We calculated the change in volume per atom, gap between filled and empty levels and distance to the site's neighbours of 6 point defects in crystals that contain hafnium with PBEsol, using the unnamed code, and collect the values below.

```json
[
  {"crystal": "HfTi3O8", "crystal structure": "Cm", "defect": "6.25% N", "change in volume (%)": 0.695, "gap between filled and empty levels (eV)": 0.4, "mean distance to neighbours (Å)": 1.9189},
  {"crystal": "Zr2HfTiO8", "crystal structure": "C222", "defect": "Y-doped, cell of 36 atoms", "change in volume (%)": 1.598, "gap between filled and empty levels (eV)": 0.1, "mean distance to neighbours (Å)": 2.2187},
  {"crystal": "Na2HfZnO4", "crystal structure": "C2/m", "defect": "25% La", "change in volume (%)": 4.096, "gap between filled and empty levels (eV)": 0.0, "mean distance to neighbours (Å)": 2.3471},
  {"crystal": "HfTiPb2O6", "crystal structure": "Pmm2", "defect": "Nb-doped, cell of 40 atoms", "change in volume (%)": 0.813, "gap between filled and empty levels (eV)": 0.0, "mean distance to neighbours (Å)": 1.9743},
  {"crystal": "Sr6HfO8", "crystal structure": "Fm-3m", "defect": "12.5% Br", "change in volume (%)": 19.332, "gap between filled and empty levels (eV)": 0.0, "mean distance to neighbours (Å)": 3.1150},
  {"crystal": "HfGeO4", "crystal structure": "I4_1/a", "defect": "Cl-doped, cell of 24 atoms", "change in volume (%)": 5.835, "gap between filled and empty levels (eV)": 0.0, "mean distance to neighbours (Å)": 2.3438}
]
```

Of all entries, Sr6HfO8 with 12.5% Br has the largest change in volume per atom, 19.332 %, and HfTi3O8 with 6.25% N the smallest, 0.695 %. Crystals with a larger change in volume per atom mostly have a larger distance to the site's neighbours as well.

Cl-doped HfGeO4 and Na2HfZnO4 with 25% La go against this tendency. Cl-doped HfGeO4 has the larger change in volume per atom (5.835 % against 4.096 %), yet its distance to the site's neighbours, 2.3438 Å, is smaller than that of Na2HfZnO4 with 25% La, 2.3471 Å. Averaged over the 3 crystals that contain titanium, the change in volume per atom is 1.035 %. The remaining crystals average 9.754 %.